I used ABINIT with G0W0@PBE to calculate the minimum direct gaps for 11 crystals that contain sulfur. The table gives the values I obtained. For the geometry of each crystal I used structures relaxed earlier with PBEsol. The mean atomic mass in the table is not a result of my calculations. It follows directly from the formula of each crystal.

```
crystal      structure  mean atomic mass (u)  minimum direct gap (eV)
BaPb2S3          P-3m1                107.98                     1.79
BaHfS3            P4mm                 82.40                     1.80
Zn3TeSeS          P3m1                 72.46                     0.97
ZrHfS4            Cmmm                 66.33                     1.07
RbNaS           P4/nmm                 46.84                     4.13
MgZn2S3           P3m1                 41.87                     3.58
Mg2SeS           P-4m2                 39.91                     4.35
K2S       antifluorite                 36.75                     4.39
CaS          rock salt                 36.07                     5.02
MgS          NiAs type                 28.18                     5.05
MgS        zinc blende                 28.18                     5.13
```

Of all the crystals in the table, MgS (zinc blende) has the largest minimum direct gap (5.13 eV) and Zn3TeSeS the smallest (0.97 eV). The mean atomic mass and the minimum direct gap mostly move in opposite directions: when the mean atomic mass is higher, the minimum direct gap is usually smaller. I noticed at least one case that does not fit. With 107.98 u, the mean atomic mass of BaPb2S3 is higher than the 72.46 u of Zn3TeSeS, but the minimum direct gap of BaPb2S3 is larger, at 1.79 eV against 0.97 eV. Likewise, BaHfS3 has a higher mean atomic mass than ZrHfS4 (82.40 u and 66.33 u), while the minimum direct gap I calculated for BaHfS3, 1.80 eV, is larger than the 1.07 eV I got for ZrHfS4. Averaged over the 4 crystals that contain magnesium, the minimum direct gap is 4.53 eV. For the remaining crystals the average is 2.74 eV.